# Calculated maximum atomic spin moment and gap between filled and empty levels of point defects in crystals that contain oxygen

We begin with a table of 13 point defects in crystals that contain oxygen. It shows the maximum atomic spin moment and gap between filled and empty levels of each crystal, calculated in SIESTA 5.4.2 with PBEsol+U. It should be mentioned that the crystal structures were taken from an earlier relaxation with PBEsol.

\begin{tabular}{lrrrr}
\hline
crystal & crystal structure & defect & max. spin moment of an atom (μB) & gap between filled and empty levels (eV) \\
\hline
AlFeBi2O6 & R3 & Zn-doped, cell of 40 atoms & 4.1 & 0.000 \\
La2AlFeO6 & R-3 & Hg-doped, cell of 40 atoms & 4.1 & 0.000 \\
PbTiO3 & P4mm & 8.33\% Cl & 0.6 & 0.000 \\
HfZn2GeO6 & R3 & V-doped, cell of 40 atoms & 1.1 & 0.000 \\
MnMoO4 & P2/c & Cr-doped, cell of 24 atoms & 3.4 & 0.000 \\
NiO & R-3m & Cu-doped, cell of 28 atoms & 1.6 & 0.000 \\
CaCdMo2O8 & I-4 & V-doped, cell of 24 atoms & 0.2 & 0.000 \\
Sr2TiO4 & Immm & Sr vacancy, −0.75\% biaxial strain in the (100) plane, cell of 34 atoms & 0.2 & 0.000 \\
ZnCdO2 & P3m1 & Cu-doped, −2.4\% biaxial strain in the (0001) plane, cell of 36 atoms & 0.5 & 0.000 \\
V2CuO6 & P-1 & O vacancy (site 3 of 3), cell of 35 atoms & 0.5 & 0.025 \\
MgZnCdO3 & Cm & Ni-doped, cell of 36 atoms & 1.7 & 0.232 \\
HfTiO4 & Cm & 16.7\% Nb & 0.4 & 0.280 \\
ZrHfTiGeO8 & Pm & 6.25\% N & 0.7 & 0.492 \\
\hline
\end{tabular}

Knowing the gap between filled and empty levels of a crystal in this table does not allow a reliable guess at its maximum atomic spin moment. The 4 crystals that contain titanium have a mean maximum atomic spin moment of 0.5 μB, while the others have a mean of 1.9 μB.